SIESTA calculations with PBE gave the work function and density of states near the Fermi level of the 7 films with (10-10) faces set out in the table. The geometries used here come from an earlier relaxation with PBEsol.

| crystal | crystal structure | film | work function (eV) | DOS within 0.2 eV of the Fermi level (states/eV per atom) |
|---|---|---|---|---|
| NbN(10-10) | NiAs type | 5.1 Å | 2.98 | 0.77 |
| Zr2HfN3(10-10) | P-3m1 | 8.3 Å | 3.29 | 0.47 |
| TaN(10-10) | P-62m | 15.0 Å | 3.38 | 0.34 |
| TiS(10-10) | NiAs type | 8.3 Å | 3.65 | 1.12 |
| TiWGe(10-10) | P-62m | 12.1 Å | 3.92 | 0.76 |
| Ta2NbC3(10-10) | P-3m1 | 5.4 Å | 3.97 | 0.35 |
| TiPdGe(10-10) | P-62m | 9.5 Å | 4.25 | 0.86 |

No obvious pattern links the density of states near the Fermi level of these crystals to their work function. The highest density of states near the Fermi level in the table belongs to TiS(10-10) (1.12 states/eV per atom), and the lowest to TaN(10-10) (0.34 states/eV per atom).